### Calculated work function, density of states near the Fermi level and surface energy of films with (010) faces

The table below lists the work function, density of states near the Fermi level and surface energy of 7 films with (010) faces. All values were calculated with PBEsol in SIESTA 5.4.2.

```
crystal        crystal structure    film  work function (eV)  DOS within 0.2 eV of the Fermi level (states/eV per atom)  surface energy (J/m²)
Cu2GeSe3(010)               Imm2  17.5 Å                4.91                                                       0.15                   0.40
AgAu3(010)                  C2/m   5.7 Å                4.58                                                       0.36                   1.57
Fe3NiSi2(010)               Amm2   7.8 Å                4.64                                                       0.69                   1.93
ScNbSiGe(010)             Pmc2_1  10.4 Å                3.93                                                       0.73                   2.39
Ta3As2P(010)                Imm2  10.2 Å                4.51                                                       0.46                   2.93
HfTiN(010)                Pmn2_1  10.3 Å                3.07                                                       0.92                   3.17
Ta2WCN2(010)                Amm2   8.8 Å                3.84                                                       0.46                   3.76
```

The surface energy ranges from 0.40 J/m² for Cu2GeSe3(010) to 3.76 J/m² for Ta2WCN2(010). In most cases, a higher surface energy goes together with a smaller work function. Comparing Fe3NiSi2(010) with AgAu3(010) shows an exception. The surface energy of Fe3NiSi2(010) is higher (1.93 J/m² against 1.57 J/m²), while its work function is larger (4.64 eV against 4.58 eV).